Point defects in crystals that contain arsenic: distance to the site's neighbours and change in volume per atom

Listed here are 6 point defects in crystals that contain arsenic with their distance to the site's neighbours and change in volume per atom, calculated with r2SCAN in the unnamed code.

| crystal | crystal structure | defect | mean distance to neighbours (Å) | change in volume (%) |
|---|---|---|---|---|
| GaAs | zinc blende | Te-doped, cell of 54 atoms | 2.767 | 2.3 |
| Ga3InSb2As2 | P3m1 | 12.5% Sn, +1.6% biaxial strain in the (0001) plane | 2.654 | 0.7 |
| GaIn3AsP3 | Cm | Zn-doped, cell of 32 atoms | 2.407 | -1.7 |
| ZnCdSn2As4 | I-4 | In-doped, cell of 40 atoms | 2.655 | 2.0 |
| Ga4SbAs2N | Pmm2 | Pb-doped, cell of 32 atoms | 2.657 | 2.5 |
| CdGeAs2 | I-42d | Te-doped, cell of 32 atoms | 2.791 | 2.6 |

Crystals with a larger distance to the site's neighbours mostly have a larger change in volume per atom as well. For Te-doped GaAs and Pb-doped Ga4SbAs2N the order is not as expected. Te-doped GaAs has a larger distance to the site's neighbours (2.767 Å against 2.657 Å) and a smaller change in volume per atom (2.3 % against 2.5 %). With almost equal distances to the site's neighbours (2.654 Å and 2.657 Å), Ga3InSb2As2 with 12.5% Sn and Pb-doped Ga4SbAs2N still differ in change in volume per atom: 0.7 % against 2.5 %.